## Calculated longitudinal speed of sound, shear modulus and volume per atom of crystals of space group I4/mmm

For 16 crystals of space group I4/mmm, the longitudinal speed of sound, shear modulus and volume per atom were calculated with PET-OMat-S using UPET, and the results are gathered in the following table.

| crystal | longitudinal speed of sound (km/s) | shear modulus (GPa) | volume per atom (Å³) |
|---|---|---|---|
| Li2In5Ag | 3.0 | 15 | 22.1 |
| MgPb2Te2Se | 3.0 | 21 | 31.8 |
| CsZr2P2 | 3.3 | 11 | 31.2 |
| Ti2TaW5 | 4.3 | 49 | 16.3 |
| Ta3Mo2 | 4.5 | 56 | 17.1 |
| BaGa2B2 | 4.5 | 41 | 17.6 |
| Zn4Ni3Cu | 5.0 | 55 | 12.2 |
| Ir2RuSi6 | 5.6 | 46 | 15.6 |
| Cr2Ga | 5.7 | 86 | 12.6 |
| Co2Ni | 5.8 | 95 | 10.8 |
| YIn4N5 | 6.1 | 94 | 13.5 |
| CoNi4Si10 | 6.5 | 44 | 13.2 |
| CoSi2 | 6.6 | 45 | 12.1 |
| Co3Ni2Si10 | 6.8 | 54 | 12.9 |
| YAl8Co4 | 7.0 | 81 | 14.3 |
| Al2Fe | 7.5 | 97 | 12.8 |

Within this set, Al2Fe has the highest shear modulus, at 97 GPa, whereas CsZr2P2 has the lowest shear modulus, at 11 GPa. In most cases, a crystal whose shear modulus is higher than that of another has the smaller volume per atom of the two, though some pairs depart from this pattern. YIn4N5 runs against this tendency: its shear modulus of 94 GPa is higher than that of CoSi2 (45 GPa), yet its volume per atom, 13.5 Å³, is larger than the 12.1 Å³ found for CoSi2.